For 10 single layers that contain sulfur, the minimum direct gap and ionisation energy listed here come from calculations with LDA, carried out in VASP 6.6.1. The geometry of each crystal came from an earlier relaxation with PBEsol, a method other than the one used for the values here.

| crystal | minimum direct gap (eV) | ionisation energy (eV) |
|---|---|---|
| In2S3 | 1.7 | 6.08 |
| WSeS | 1.7 | 5.61 |
| Bi2S3 | 1.5 | 6.08 |
| NbReS4 | 1.5 | 6.02 |
| Hf2PtSnS8 | 1.3 | 6.44 |
| HfSnS4 | 0.9 | 6.67 |
| Hf2TiSnS8 | 0.6 | 6.44 |
| RhSbS4 | 0.5 | 5.91 |
| Zr3HfSe6S2 | 0.3 | 5.82 |
| TaRhS4 | 0.3 | 5.98 |

In this set of crystals, the ionisation energy does not appear to depend in any clear way on the minimum direct gap.